# Calculated longitudinal speed of sound, volume per atom and Poisson's ratio for crystals that contain nickel

The 9 crystals that contain nickel in the table come with their longitudinal speed of sound, volume per atom and Poisson's ratio. These are EAM results from LAMMPS 22 Jul 2025.

```
crystal	structure	longitudinal speed of sound (km/s)	volume per atom (Å³)	Poisson's ratio
FeNiPt2	Pmmm	4.2	12.718	0.380
CoNiPt2	I4/mmm	4.3	12.751	0.375
FeNi2Pt	Pmma	4.4	11.651	0.366
Co2NiAg	P4mm	4.7	12.847	0.349
FeNi2Pd	Pmm2	4.8	12.229	0.347
FeCo2Ni	I4/mmm	5.2	11.193	0.344
FeCoNi2	Pmmm	5.4	11.115	0.324
Co5Ni2Cu	P3m1	5.4	11.178	0.323
Fe4Ni3	C2/m	6.0	11.269	0.322
```

The volume per atom ranges from 11.115 Å³ for FeCoNi2 to 12.847 Å³ for Co2NiAg. A higher longitudinal speed of sound mostly goes with a smaller volume per atom here. Compare Co2NiAg (longitudinal speed of sound 4.7 km/s, volume per atom 12.847 Å³) with FeNiPt2 (longitudinal speed of sound 4.2 km/s, volume per atom 12.718 Å³). Here the crystal with the higher longitudinal speed of sound has the larger volume per atom.